The table lists the electron affinity, band gap and ionisation energy of 9 films that contain aluminium, calculated with rSCAN in VASP 6.6.1. All structures had been relaxed beforehand with PBEsol.

\begin{tabular}{lrrrrr}
\hline
crystal & crystal structure & film & electron affinity (eV) & band gap (eV) & ionisation energy (eV) \\
\hline
Al2O3(0001) & R-3c & 6.5 Å & 1.6 & 5.865 & 7.437 \\
LiAlO2(11-20) & R-3m & 7.0 Å & 2.1 & 3.850 & 5.977 \\
AlN(110) & – & 11 Å, Al at the surface & 2.8 & 3.057 & 5.881 \\
GaAlN2(110) & P4/mmm & 10.4 Å & 3.3 & 1.188 & 4.515 \\
Al2SbP(11-20) & R3m & 4.1 Å & 3.7 & 2.100 & 5.830 \\
Al2PN(11-20) & R3m & 10.3 Å & 4.0 & 1.145 & 5.141 \\
AlAgSe2(110) & I-42d & 10.4 Å & 4.0 & 2.064 & 6.083 \\
Al2Ga5In3N10(11-20) & – & 8 Å, Al at the surface & 4.4 & 1.355 & 5.798 \\
Al2AsP(11-20) & R3m & 5.9 Å & 5.2 & 0.511 & 5.714 \\
\hline
\end{tabular}

Compared pair by pair, the crystal whose electron affinity is larger usually has the smaller band gap. AlAgSe2(110) and GaAlN2(110) go against this tendency. AlAgSe2(110) has the larger electron affinity (4.0 eV against 3.3 eV), yet its band gap is larger: 2.064 eV against 1.188 eV. The mean band gap is 1.252 eV among the 3 crystals that contain phosphorus and 2.897 eV among the rest. Of all entries, Al2O3(0001) has the largest band gap (5.865 eV) and Al2AsP(11-20) the smallest band gap (0.511 eV).